# Crystals of space group Fm-3m and their calculated formation energy, shear modulus and volume per atom

The table below lists the formation energy, shear modulus and volume per atom of 12 crystals of space group Fm-3m, all of which were calculated with PET-MAD-S 1.6 in UPET 0.3.1.

| crystal | formation energy (eV/atom) | shear modulus (GPa) | volume per atom (Å³) |
|---|---|---|---|
| K2MgZnF6 | −3.232 | 45.47 | 12.882 |
| Cs2CdPbF6 | −2.742 | 21.67 | 20.013 |
| Cs2CdPbCl6 | −1.801 | 11.80 | 32.564 |
| Cs2SnPbCl6 | −1.718 | 9.60 | 35.488 |
| Cs2CdPbBr6 | −1.602 | 10.37 | 37.727 |
| Cs2CdPbI6 | −1.302 | 7.59 | 46.381 |
| Y6Tl2SiC | −0.491 | 43.48 | 26.833 |
| Sr3In | −0.199 | 7.18 | 39.385 |
| Nb3Al | −0.137 | 23.22 | 17.465 |
| TaMo3 | −0.115 | 88.21 | 16.183 |
| Ca3Al | −0.067 | 14.27 | 31.127 |
| Ta3Nb | −0.002 | 27.43 | 18.185 |

The shear modulus ranges from 7.18 GPa for Sr3In up to 88.21 GPa for TaMo3. There is a general tendency for the shear modulus to be lower where the volume per atom is larger, even if not every crystal follows it.

The comparison between Y6Tl2SiC and Nb3Al runs the other way. Although the volume per atom of Y6Tl2SiC is larger, at 26.833 Å³ against 17.465 Å³, its shear modulus is higher, at 43.48 GPa against 23.22 GPa. If we group together the 5 crystals that contain lead, their mean shear modulus comes to 12.21 GPa, while the other crystals average 35.61 GPa.